### Computed substitution energy, change in volume per atom and distance to the site's neighbours for a set of tantalum-doped crystals

The table lists the substitution energy, change in volume per atom and distance to the site's neighbours of 12 tantalum-doped crystals. All values were calculated with PBEsol in Quantum ESPRESSO.

```
crystal    crystal structure                                                                 defect  substitution energy (eV)  change in volume (%)  mean distance to neighbours (Å)
ZrHf                 WC type     Ta-doped, +2% biaxial strain in the (0001) plane, cell of 36 atoms                     0.703                -0.403                           3.1305
Nb3Al                  Pm-3n                                             Ta-doped, cell of 32 atoms                     0.077                 0.048                           2.9780
ZrTi5                  P-6m2                                             Ta-doped, cell of 24 atoms                     0.267                -1.017                           2.9679
ZrAl3                 I4/mmm                                             Ta-doped, cell of 32 atoms                     1.113                -1.189                           2.8557
Ti3Al               P6_3/mmc  Ta-doped, −2.25% biaxial strain in the (0001) plane, cell of 24 atoms                     0.213                 0.218                           2.8144
NbAl3                 I4/mmm                                             Ta-doped, cell of 36 atoms                     0.430                -0.048                           2.8118
AlRu2Mo              Heusler                                             Ta-doped, cell of 32 atoms                    -1.689                 0.405                           2.6312
NbB2                  P6/mmm   Ta-doped, +1.2% biaxial strain in the (0001) plane, cell of 24 atoms                     0.204                -0.032                           2.4303
TiC                rock salt                                             Ta-doped, cell of 32 atoms                    -0.031                 0.721                           2.1676
TiCdAg2O4              P-3m1                                             Ta-doped, cell of 32 atoms                     1.972                 1.075                           2.0461
SrTiO3      cubic perovskite                                             Ta-doped, cell of 35 atoms                     0.650                 1.621                           1.9699
MoO3               ReO3 type                                             Ta-doped, cell of 32 atoms                    -1.641                 1.354                           1.9525
```

Across the table, the distance to the site's neighbours is largest for Ta-doped ZrHf and smallest for Ta-doped MoO3. The two values are 3.1305 Å and 1.9525 Å. In most cases, a larger distance to the site's neighbours goes with a smaller change in volume per atom. One exception concerns Ta-doped ZrHf and Ta-doped ZrAl3. Of the two, Ta-doped ZrHf has the larger distance to the site's neighbours, at 3.1305 Å compared with 2.8557 Å. Its change in volume per atom of -0.403 % is nevertheless larger than the -1.189 % found for Ta-doped ZrAl3. The comparison of Ta-doped Nb3Al with Ta-doped NbAl3 gives a further counterexample. Although Ta-doped Nb3Al has a larger distance to the site's neighbours than Ta-doped NbAl3 (2.9780 Å against 2.8118 Å), its change in volume per atom is larger (0.048 % against -0.048 %). The distance to the site's neighbours is almost identical for Ta-doped ZrAl3 (2.8557 Å) and Ta-doped NbAl3 (2.8118 Å). The change in volume per atom, by contrast, is -1.189 % for Ta-doped ZrAl3 and -0.048 % for Ta-doped NbAl3. The 3 crystals that contain oxygen have a mean distance to the site's neighbours of 1.9895 Å. The remaining crystals average 2.7542 Å.

All defects considered here carry no charge. Atoms are exchanged with the pure elements in computing their energies.